Calculated values of the mean nearest-neighbour distance, Young's modulus and elastic constant C13 are reported here for 12 crystals that contain gold. All calculations used MACE-MPA-0 as implemented in MACE 0.3.16.

| crystal | mean nearest-neighbour distance (Å) | Young's modulus (GPa) | C13 (GPa) |
|---|---|---|---|
| AuSn (NiAs type) | 2.868 | 42.0 | 56 |
| AuSbO2 (R-3m) | 2.125 | 42.8 | 67 |
| Au6PdPt (P4/mmm) | 2.905 | 91.1 | 136 |
| Mn2Au3Ir3 (P-4m2) | 2.748 | 177.9 | 152 |
| Mg2ZnAu3 (R-3m) | 2.762 | 73.7 | 56 |
| Zr2AuRhSn2 (R3m) | 2.734 | 127.7 | 79 |
| InAuSb2 (P-4m2) | 2.729 | 21.0 | 40 |
| In2Au2SnSb (P-4m2) | 2.922 | 24.5 | 48 |
| AlAuSe2 (P3m1) | 2.455 | 20.9 | 48 |
| Ni2AuSn (P4/mmm) | 2.711 | 117.3 | 121 |
| CdAu2Ru2Ge (P-6m2) | 2.664 | 91.1 | 98 |
| Au4TeSe5 (I4/m) | 2.751 | 66.1 | 54 |

In terms of mean nearest-neighbour distance, In2Au2SnSb (2.922 Å) and AuSbO2 (2.125 Å) mark the two ends of the range. No clear relation between Young's modulus and mean nearest-neighbour distance is evident in this table. A close agreement in Young's modulus between AuSn (42.0 GPa) and AuSbO2 (42.8 GPa) is not reflected in their mean nearest-neighbour distance, which is 2.868 Å for AuSn and 2.125 Å for AuSbO2.